# Table of extinction coefficient at 193 nm, band gap and refractive index at 193 nm for crystals with the zinc-blende structure

The table below lists the calculated extinction coefficient at 193 nm, band gap and refractive index at 193 nm of 6 crystals with the zinc-blende structure, obtained with HSE06 in VASP 6.6.1.

| crystal | extinction coefficient at 193 nm | band gap (eV) | refractive index at 193 nm |
|---|---|---|---|
| SiC | 0.540 | 2.249 | 3.58 |
| BP | 1.320 | 1.971 | 4.73 |
| MgSe | 1.688 | 3.609 | 2.94 |
| ScN | 1.309 | 3.642 | 3.11 |
| GaN | 0.386 | 3.057 | 2.64 |
| BAs | 2.355 | 1.846 | 4.86 |

Of all entries, BAs shows the highest refractive index at 193 nm (4.86), while GaN shows the lowest (2.64). Band gap and refractive index at 193 nm tend to move in opposite directions here, a larger band gap mostly coming with a lower refractive index at 193 nm. ScN runs against this trend. Its band gap is larger than that of GaN (3.642 eV against 3.057 eV), yet its refractive index at 193 nm is higher (3.11 against 2.64).